Summary of computed mean nearest-neighbour distance, minimum optical phonon frequency and maximum zone-centre phonon frequency without LO shift for crystals that contain zirconium

The following table contains the calculated mean nearest-neighbour distance, minimum optical phonon frequency and maximum zone-centre phonon frequency without LO shift for 6 crystals that contain zirconium. All values were obtained with rev-vdW-DF2 in Quantum ESPRESSO 7.5.

```
crystal            mean nearest-neighbour distance (Å)  min. optical phonon at Γ (cm⁻¹)  max. phonon at Γ, no LO shift (cm⁻¹)
ZrTe2 (CdI2 type)                                 2.90                              100                                   215
ZrSe2 (fluorite)                                  2.84                              120                                   156
ZrS2 (fluorite)                                   2.70                              150                                   265
ZrMoSe4 (P-6m2)                                   2.62                               20                                   319
ZrS2 (CdI2 type)                                  2.57                              152                                   319
ZrO2 (fluorite)                                   2.21                              240                                   562
```

Of the crystals in the table, ZrTe2 had the largest mean nearest-neighbour distance (2.90 Å) and ZrO2 the smallest mean nearest-neighbour distance (2.21 Å). On the whole, the mean nearest-neighbour distance and the maximum zone-centre phonon frequency without LO shift moved in opposite directions: crystals whose mean nearest-neighbour distance was larger mostly had a lower maximum zone-centre phonon frequency without LO shift. The trend was broken by ZrTe2 and ZrSe2: although the mean nearest-neighbour distance was larger for ZrTe2 (2.90 Å) than for ZrSe2 (2.84 Å), the maximum zone-centre phonon frequency without LO shift of ZrTe2 was higher, at 215 cm⁻¹ against 156 cm⁻¹. The mean nearest-neighbour distance rose steadily down the group, as shown by the series ZrO2 2.21 Å, ZrS2 (fluorite) 2.70 Å, ZrSe2 2.84 Å.